Computed band gap, effective hole mass and volume per atom for crystals of three elements

Calculation setup: optB88-vdW, code VASP. The table gives band gap, effective hole mass and volume per atom for 9 crystals of three elements.

| crystal | structure | band gap (eV) | hole mass (mₑ) | volume per atom (Å³) |
|---|---|---|---|---|
| GeSb2Te4 | R-3m | 0.336 | 0.065 | 31.97 |
| GeBi2Te4 | R3m | 0.364 | 0.361 | 34.15 |
| GaBP2 | P-4m2 | 0.490 | 0.249 | 15.94 |
| GeBi2Te4 | R-3m | 0.587 | 0.124 | 33.39 |
| InBN2 | R3m | 0.812 | 0.323 | 10.73 |
| Zn4TeSe3 | P-43m | 0.863 | 0.183 | 24.87 |
| WSeS | P6_3mc | 0.944 | 0.799 | 19.68 |
| YAlO3 | cubic perovskite | 2.926 | 0.754 | 10.12 |
| ZnBeS2 | Pmc2_1 | 3.195 | 0.593 | 17.11 |

Crystals with a larger band gap tend to have a larger effective hole mass as well, though not without exceptions. Compare Zn4TeSe3 with GeBi2Te4 (R3m): band gap 0.863 eV against 0.364 eV, so Zn4TeSe3 has the larger band gap. Its effective hole mass, 0.183 mₑ, is still smaller than the 0.361 mₑ of GeBi2Te4 (R3m). Splitting the table, the 4 crystals that contain tellurium average 0.183 mₑ in effective hole mass, against 0.544 mₑ for all others. The largest effective hole mass in the table belongs to WSeS (0.799 mₑ), the smallest to GeSb2Te4 (0.065 mₑ).